**Films with (010) faces: calculated work function, mean nearest-neighbour distance, surface energy and density of states near the Fermi level**

This entry collects work function, mean nearest-neighbour distance, surface energy and density of states near the Fermi level for 9 films with (010) faces. The values come from LDA calculations carried out in VASP.

| crystal | crystal structure | film | work function (eV) | mean nearest-neighbour distance (Å) | surface energy (J/m²) | DOS within 0.2 eV of the Fermi level (states/eV per atom) |
|---|---|---|---|---|---|---|
| Ta2VCN2(010) | Amm2 | 8.9 Å | 4.49 | 1.94 | 3.922 | 0.7 |
| CoNiSi2(010) | Pmn2_1 | 10.3 Å | 5.13 | 2.24 | 3.084 | 0.7 |
| Ni2SiGe(010) | Pmc2_1 | 11.2 Å | 4.71 | 2.26 | 2.385 | 0.5 |
| NiGe(010) | Pnma | 3.4 Å | 5.08 | 2.33 | 1.599 | 0.8 |
| TaV2W3(010) | Cmmm | 4.4 Å | 4.89 | 2.54 | 3.218 | 1.3 |
| TiSi(010) | Cmmm | 8.1 Å | 3.85 | 2.60 | 1.480 | 0.8 |
| CuAuSn2(010) | Pnnm | 10.8 Å | 4.64 | 2.62 | 0.854 | 0.4 |
| NbW(010) | Cmmm | 4.5 Å | 4.80 | 2.65 | 3.028 | 1.2 |
| LiMg2Sn(010) | Cm | 4.9 Å | 3.56 | 2.94 | 0.695 | 0.5 |

There is a broad tendency for the surface energy to fall as the mean nearest-neighbour distance rises, with some exceptions. TaV2W3(010) and Ni2SiGe(010) run against this trend. The mean nearest-neighbour distance of TaV2W3(010) is larger (2.54 Å versus 2.26 Å), while its surface energy is higher (3.218 J/m² versus 2.385 J/m²). CuAuSn2(010) and NbW(010) have almost the same mean nearest-neighbour distance (2.62 Å and 2.65 Å) but clearly different values of surface energy (0.854 J/m² and 3.028 J/m²).